## Calculated maximum atomic spin moments across crystals of space group P3m1 that contain oxygen

We calculated the maximum atomic spin moments of 6 crystals of space group P3m1 that contain oxygen. The method was LDA, and the program was SIESTA. The results fill the table below. Before these calculations, the structures had been relaxed with PBEsol. The mean atomic mass is not a calculated result. It follows directly from each formula.

<table>
<tr><th>crystal</th><th>mean atomic mass (u)</th><th>max. spin moment of an atom (μB)</th></tr>
<tr><td>Zn5NiO6</td><td>40.1</td><td>1.528</td></tr>
<tr><td>BeCu3O4</td><td>33.0</td><td>0.005</td></tr>
<tr><td>ZnCoSO</td><td>43.1</td><td>2.407</td></tr>
<tr><td>GaCuO2</td><td>41.3</td><td>0.000</td></tr>
<tr><td>CdCuO2</td><td>52.0</td><td>0.002</td></tr>
<tr><td>MnCdO2</td><td>49.8</td><td>4.477</td></tr>
</table>

At the top for maximum atomic spin moment stands MnCdO2, with 4.477 μB. At the bottom stands GaCuO2, with 0.000 μB. Does the mean atomic mass follow the maximum atomic spin moment here? Not in any clear way. The 3 crystals that contain copper have a mean maximum atomic spin moment of 0.002 μB. The others average 2.804 μB.